**Calculated net spin moment per atom and density of states near the Fermi level of films that contain titanium**

The values in this table come from RPBE calculations in GPAW and cover the net spin moment per atom and density of states near the Fermi level of 7 films that contain titanium. The crystal structures come from a prior relaxation with PBEsol.

```
crystal            crystal structure                     film  net moment per atom (μB)  DOS within 0.2 eV of the Fermi level (states/eV per atom)
Ti3Nb3Se2O10(100)                  –  10 Å, Se at the surface                      0.07                                                       0.48
Ti3Nb3S2O10(100)                   –   10 Å, S at the surface                      0.07                                                       0.48
Ti2In3N5(110)                      –   8 Å, Ti at the surface                      0.10                                                       0.46
Ti2W3(110)                         –  11 Å, Ti at the surface                      0.18                                                       1.10
Zr5Ti3Ga2(100)                     –   8 Å, Ga at the surface                      0.18                                                       1.35
Zr5Ti3V2(100)                      –    8 Å, V at the surface                      0.35                                                       1.18
TiAu(110)                       Pmma                    4.9 Å                      0.51                                                       1.19
```

- In general, the density of states near the Fermi level rises with the net spin moment per atom, although not in every case.
- The tendency does not hold between Ti2In3N5(110) and Ti3Nb3Se2O10(100): the net spin moment per atom is 0.10 μB for Ti2In3N5(110) and 0.07 μB for Ti3Nb3Se2O10(100), but the density of states near the Fermi level is 0.46 states/eV per atom for Ti2In3N5(110) and 0.48 states/eV per atom for Ti3Nb3Se2O10(100), so Ti2In3N5(110) has the lower density of states near the Fermi level.
- The density of states near the Fermi level ranges from 0.46 states/eV per atom for Ti2In3N5(110) to 1.35 states/eV per atom for Zr5Ti3Ga2(100).